Calculated shear modulus, formation energy and volume per atom for crystals that contain phosphorus

The shear modulus, formation energy and volume per atom tabulated here were calculated for 11 crystals that contain phosphorus. The calculations used PET-MAD-S 1.6 and were run in UPET 0.3.1.

| crystal | structure | shear modulus (GPa) | formation energy (eV/atom) | volume per atom (Å³) |
|---|---|---|---|---|
| Cd2PI | P3m1 | 9.1 | -0.383 | 31.883 |
| Nb4AsP3 | Cm | 96.7 | -1.028 | 16.368 |
| ZrHf2PC | R3m | 82.6 | -0.929 | 17.330 |
| Pb6As3P | R-3m | 4.3 | 0.192 | 33.247 |
| AlGaSbP | P3m1 | 33.6 | -0.298 | 24.770 |
| Al2Ga3InP3N3 | P31m | 63.1 | -0.545 | 15.848 |
| ScGaP2 | R-3m | 26.8 | -0.706 | 17.982 |
| Al5In3P8 | P3m1 | 39.5 | -0.567 | 22.427 |
| RbSrInP2 | P-4m2 | 8.8 | -0.582 | 37.376 |
| AlGa4P5 | I-4m2 | 48.7 | -0.565 | 20.286 |
| GaIn7As4P4 | Pmm2 | 29.4 | -0.379 | 26.304 |

There is a general tendency for the shear modulus to be lower where the volume per atom is larger, although the pattern is not strict. One departure from the trend involves AlGaSbP and ScGaP2. The volume per atom is 24.770 Å³ for AlGaSbP and 17.982 Å³ for ScGaP2, whereas the shear modulus is 33.6 GPa and 26.8 GPa respectively, so the shear modulus of AlGaSbP is higher despite its larger volume per atom. Of the crystals listed, Nb4AsP3 has the highest shear modulus, at 96.7 GPa, and Pb6As3P the lowest shear modulus, at 4.3 GPa. Some of the crystals considered exist only on paper, and calculations of this type give no indication of whether all of them can be made.